# Table of minimum optical phonon frequency, bulk modulus, maximum zone-centre phonon frequency without LO shift and Debye temperature for crystals of space group P4/mmm that contain cobalt

I computed the minimum optical phonon frequency, bulk modulus, maximum zone-centre phonon frequency without LO shift and Debye temperature of 11 crystals of space group P4/mmm that contain cobalt at the MACE-MPA-0 level with MACE 0.3.16, and the table below summarizes the values.

| crystal | min. optical phonon at Γ (cm⁻¹) | bulk modulus (GPa) | max. phonon at Γ, no LO shift (cm⁻¹) | elastic Debye temperature (K) |
|---|---|---|---|---|
| Nb2CoRu | −26 | 201 | 207 | 294 |
| NbCo6Mo | 106 | 206 | 212 | 475 |
| Fe5Co4Pt | 66 | 206 | 258 | 421 |
| GaCo4Ni3 | 124 | 189 | 246 | 460 |
| Sc2AlCo | 142 | 89 | 259 | 433 |
| Fe3Co2Ni | 135 | 191 | 247 | 460 |
| Sc2InCo | 99 | 85 | 226 | 317 |
| Sc2GaCo | 116 | 88 | 218 | 383 |
| TiAl2Co | 172 | 149 | 331 | 573 |
| CoPtSn4 | 67 | 87 | 185 | 216 |
| TaCo2Rh | 112 | 266 | 231 | 455 |

The lowest Debye temperature in this set is that of CoPtSn4 (216 K), and the highest is that of TiAl2Co (573 K). As a rule, though with some exceptions, I find a higher minimum optical phonon frequency for crystals whose Debye temperature is higher. The tendency does not hold for NbCo6Mo and Sc2AlCo. The Debye temperature of NbCo6Mo is higher (475 K, against 433 K for Sc2AlCo). Its minimum optical phonon frequency is lower (106 cm⁻¹, against 142 cm⁻¹). For the series Sc2AlCo 433 K, Sc2GaCo 383 K, Sc2InCo 317 K, in which a single element moves down its group, I find a Debye temperature that decreases at each step. Following common practice, I report imaginary phonon frequencies as negative numbers in the table. Any such value indicates that the structure is not stable in this form.